## Table of formation energy, mean nearest-neighbour distance and density for crystals with the cubic perovskite structure

For 13 crystals with the cubic perovskite structure, the formation energy, mean nearest-neighbour distance and density were calculated with r2SCAN, using GPAW, and are given below.

| crystal | formation energy (eV/atom) | mean nearest-neighbour distance (Å) | density (g/cm³) |
|---|---|---|---|
| KMgF3 | -3.57 | 2.1561 | 3.17 |
| CsSnCl3 | -1.63 | 3.0138 | 3.45 |
| KSnI3 | -1.08 | 3.3541 | 3.76 |
| SrGeS3 | -0.91 | 2.5913 | 3.88 |
| KHgCl3 | -1.35 | 2.8537 | 3.92 |
| KNiF3 | -2.64 | 2.1744 | 3.97 |
| KPdF3 | -2.03 | 2.3061 | 4.35 |
| CsCdH3 | -0.06 | 2.3258 | 5.20 |
| KPtF3 | -1.75 | 2.3414 | 5.98 |
| AlInO3 | -2.05 | 1.9887 | 6.36 |
| BaGeO3 | -2.28 | 2.1263 | 7.07 |
| SrHfO3 | -3.61 | 2.2318 | 7.45 |
| PbZrO3 | -2.67 | 2.2477 | 8.04 |

Of the crystals in the table, KSnI3 had the largest mean nearest-neighbour distance, at 3.3541 Å, and AlInO3 the smallest, at 1.9887 Å. In most cases, a higher formation energy went with a larger mean nearest-neighbour distance. One counterexample was CsCdH3, whose formation energy of -0.06 eV/atom was higher than that of CsSnCl3, at -1.63 eV/atom. Its mean nearest-neighbour distance, 2.3258 Å, was nevertheless smaller than the 3.0138 Å found for CsSnCl3. The series KNiF3 2.1744 Å, KPdF3 2.3061 Å, KPtF3 2.3414 Å differed in one element only, taken from successive rows of one group. Each step down gave a higher mean nearest-neighbour distance.